# A table of Young's modulus, elastic constant C12 and minimum optical phonon frequency for crystals that contain antimony

For 9 crystals that contain antimony, the Young's modulus, elastic constant C12 and minimum optical phonon frequency were computed with r2SCAN. The program used was the unnamed code. The table summarises the results.

<table>
<tr><th>crystal</th><th>Young's modulus (GPa)</th><th>C12 (GPa)</th><th>min. optical phonon at Γ (cm⁻¹)</th></tr>
<tr><td>ScPtSb (half-Heusler)</td><td>155.75</td><td>90.6</td><td>153.70</td></tr>
<tr><td>InCu2Sb (P-6m2)</td><td>96.72</td><td>84.3</td><td>105.66</td></tr>
<tr><td>Ga4SbAs2P (P3m1)</td><td>106.48</td><td>43.8</td><td>43.49</td></tr>
<tr><td>Gd4BiSbN4 (P4/mmm)</td><td>49.30</td><td>43.8</td><td>25.50</td></tr>
<tr><td>AlB2Sb2As (P3m1)</td><td>161.60</td><td>40.8</td><td>74.22</td></tr>
<tr><td>ZnGeSb2 (I-42d)</td><td>79.92</td><td>38.1</td><td>54.83</td></tr>
<tr><td>BaSrSbCl (P4/mmm)</td><td>47.30</td><td>26.1</td><td>28.37</td></tr>
<tr><td>BaCd2Sb2 (P-3m1)</td><td>50.64</td><td>25.1</td><td>41.62</td></tr>
<tr><td>LiMgSb (P4/nmm)</td><td>69.64</td><td>24.4</td><td>75.42</td></tr>
</table>

The Young's modulus ranges from 47.30 GPa for BaSrSbCl to 161.60 GPa for AlB2Sb2As. Broadly speaking, the Young's modulus increases with the minimum optical phonon frequency in this set, so that a higher minimum optical phonon frequency generally means a higher Young's modulus.

The tendency does not hold for every pair. Compare LiMgSb and Ga4SbAs2P: LiMgSb has the higher minimum optical phonon frequency (75.42 cm⁻¹ against 43.49 cm⁻¹), while its Young's modulus is lower (69.64 GPa against 106.48 GPa). A similar minimum optical phonon frequency does not imply a similar Young's modulus, as AlB2Sb2As (74.22 cm⁻¹, 161.60 GPa) and LiMgSb (75.42 cm⁻¹, 69.64 GPa) show. Whether all of these crystals can be made is a question that calculations of this kind do not answer. Some of them exist only on paper.